### Young's modulus, minimum direct gap, maximum zone-centre phonon frequency without LO shift and minimum optical phonon frequency of crystals that contain zirconium

The table below lists Young's modulus, minimum direct gap, maximum zone-centre phonon frequency without LO shift and minimum optical phonon frequency for 7 crystals that contain zirconium, all calculated with r2SCAN in the unnamed plane-wave code.

| crystal | Young's modulus (GPa) | minimum direct gap (eV) | max. phonon at Γ, no LO shift (cm⁻¹) | min. optical phonon at Γ (cm⁻¹) |
|---|---|---|---|---|
| Ba3ZrPb2O9 (P-3m1) | 200.5 | 1.507 | 748.96 | -32.06 |
| Zr2TiSiO8 (Cmmm) | 307.7 | 2.064 | 826.20 | -151.92 |
| Zr2N2O (I4/mmm) | 112.0 | 2.388 | 752.79 | 168.22 |
| Ba2ZrSnO6 (P4/mmm) | 250.5 | 3.317 | 710.96 | 89.57 |
| ZrO2 (P4_2/nmc) | 189.4 | 4.710 | 647.10 | 102.88 |
| ZrGeO4 (I4_1/a) | 257.4 | 4.726 | 794.05 | 169.26 |
| ZrHfGe2O8 (I-4) | 265.5 | 4.863 | 797.13 | 155.60 |

- On the whole, crystals with a higher maximum zone-centre phonon frequency without LO shift also have a higher Young's modulus, though not every pair follows this.
- Not every pair follows it. For Zr2N2O the maximum zone-centre phonon frequency without LO shift is 752.79 cm⁻¹ and for Ba2ZrSnO6 it is 710.96 cm⁻¹, but the Young's modulus of Zr2N2O (112.0 GPa) is lower than that of Ba2ZrSnO6 (250.5 GPa).
- With maximum zone-centre phonon frequency without LO shift values of 748.96 cm⁻¹ and 752.79 cm⁻¹, Ba3ZrPb2O9 and Zr2N2O are almost level, yet their Young's moduli differ clearly (200.5 GPa against 112.0 GPa).

Reading the phonon frequencies: a negative entry marks an imaginary mode, and that tells us the structure is not stable in this form.